**Crystals of space group P6/mmm that contain ruthenium: density and volume per atom**

For 9 crystals of space group P6/mmm that contain ruthenium, the density and volume per atom given here were computed at the PBE level using the unnamed plane-wave code.

\begin{tabular}{lrr}
\hline
crystal & density (g/cm³) & volume per atom (Å³) \\
\hline
Sr4AgRu & 5.08 & 30.5 \\
CsRu4 & 6.74 & 26.5 \\
Ti4Ru & 4.15 & 23.4 \\
IrRu3Ge & 9.40 & 20.1 \\
Ru2Pb & 12.75 & 17.8 \\
Pt2Ru & 16.73 & 16.2 \\
Rh2Ru & 11.92 & 14.2 \\
CoRu & 9.68 & 13.7 \\
Cu2Ru & 9.87 & 12.8 \\
\hline
\end{tabular}

A larger volume per atom usually goes with a lower density in this table. One departure concerns Ru2Pb and CoRu. The volume per atom is 17.8 Å³ for Ru2Pb and 13.7 Å³ for CoRu, while the density is 12.75 g/cm³ and 9.68 g/cm³ respectively, so the density of Ru2Pb is higher despite the larger volume per atom. Density is mean atomic mass over volume per atom. For Ru2Pb, the mean atomic mass of 136 u exceeds the 80 u of CoRu by enough to make Ru2Pb the denser of the two, even though each of its atoms occupies more volume. A further exception is Pt2Ru compared with Cu2Ru: the volume per atom of Pt2Ru is larger (16.2 Å³ against 12.8 Å³), yet its density is higher (16.73 g/cm³ against 9.87 g/cm³). In Pt2Ru, each atom takes up more volume than in Cu2Ru, yet Pt2Ru is the denser crystal. The reason is the mean atomic mass, 164 u compared with 76 u, because density is obtained by dividing the mean atomic mass by the volume per atom. Of all entries, Sr4AgRu shows the largest volume per atom (30.5 Å³). At the other end stands Cu2Ru, with 12.8 Å³.